# Surface energy and mean nearest-neighbour distance for a set of films that contain copper

For 17 films that contain copper, we calculated the surface energy and mean nearest-neighbour distance with PBEsol, using Quantum ESPRESSO, and collect the results in the following table.

| crystal | crystal structure | film | surface energy (J/m²) | mean nearest-neighbour distance (Å) |
|---|---|---|---|---|
| MgCuP(100) | Pnma | 9.7 Å | 1.029 | 2.41 |
| CuAuSn2(001) | Pnnm | 4.3 Å | 0.858 | 2.64 |
| Cu3Pt(111) | Cu3Au type | 6.4 Å | 1.742 | 2.56 |
| CuO(101) | P4_2/mmc | 7.6 Å | 0.744 | 1.85 |
| Ni2Cu3(001) | C2/m | 3.9 Å | 2.724 | 2.40 |
| AlNiCu(100) | I4mm | 7.3 Å | 2.149 | 2.43 |
| CoCuAg2(110) | P4mm | 5.8 Å | 1.422 | 2.51 |
| Cu3Sn(0001) | P6_3/mmc | 8.5 Å | 1.123 | 2.60 |
| Cu2AgAuSn2(100) | I4mm | 4.1 Å | 0.934 | 2.57 |
| CuAu2(0001) | P-3m1 | 13.2 Å | 0.835 | 2.65 |
| CdCuSe2(11-20) | R3m | 8.0 Å | 0.356 | 2.39 |
| CuIr(11-20) | WC type | 4.0 Å | 2.598 | 2.47 |
| NaCuSe(100) | P4/nmm | 4.0 Å | 0.438 | 2.50 |
| CuAg(110) | P4/nmm | 4.0 Å | 1.360 | 2.48 |
| ScZrCu2(110) | P4/mmm | 4.5 Å | 1.566 | 2.58 |
| Ga2Cu(001) | P4/mmm | 11.5 Å | 1.068 | 2.59 |
| NiCu2Ag(100) | I-4m2 | 5.5 Å | 1.748 | 2.53 |

Among the crystals in the table, Ni2Cu3(001) has the highest surface energy (2.724 J/m²) and CdCuSe2(11-20) has the lowest surface energy (0.356 J/m²). Knowing the mean nearest-neighbour distance of a crystal in this set tells one little about its surface energy. CoCuAg2(110) and NaCuSe(100) have nearly the same mean nearest-neighbour distance (2.51 Å and 2.50 Å), but their surface energy differs clearly: 1.422 J/m² for CoCuAg2(110) and 0.438 J/m² for NaCuSe(100).